# Table: maximum atomic spin moment and density of states near the Fermi level for crystals that contain barium

Below are 12 crystals that contain barium with their maximum atomic spin moment and density of states near the Fermi level, as calculated in VASP 6.6.1 with SCAN. We relaxed the structures with PBEsol first and then ran the calculations on them. The mean atomic mass is not a calculated result. It follows directly from the formula.

```
crystal             max. spin moment of an atom (μB)  mean atomic mass (u)  DOS within 0.2 eV of the Fermi level (states/eV per atom)
BaMn2P2 (I4/mmm)                                 1.9                 61.83                                                        0.5
BaSrRu2O6 (P4/mmm)                               0.0                 52.31                                                        1.0
Ba2NbFeO6 (P4/mmm)                               4.0                 51.94                                                        0.1
BaYCuRuO5 (P4mm)                                 0.0                 52.32                                                        0.4
BaMn2Bi2 (I4/mmm)                                4.1                133.03                                                        0.7
BaNbFe2O6 (R3)                                   3.8                 43.79                                                        0.7
KBaFe4As4 (C2/m)                                 2.2                 69.95                                                        0.6
BaMn2As2 (I4/mmm)                                2.5                 79.41                                                        0.5
BaMn2Sb2 (I4/mmm)                                3.9                 98.15                                                        0.7
Ba2ZrRuO6 (Fm-3m)                                0.0                 56.29                                                        0.7
Ba2MnFeO6 (P4/mmm)                               3.3                 48.14                                                        0.1
BaYCrCuO5 (P4mm)                                 2.6                 46.86                                                        0.2
```

- The maximum atomic spin moment increases steadily as we step down the group: BaMn2P2 1.9 μB, BaMn2As2 2.5 μB, BaMn2Sb2 3.9 μB, BaMn2Bi2 4.1 μB.
- Sorting by maximum atomic spin moment does not bring the density of states near the Fermi level into any recognisable order.
- If we split the table, the 3 crystals that contain ruthenium average 0.0 μB in maximum atomic spin moment, and the remaining ones 3.1 μB.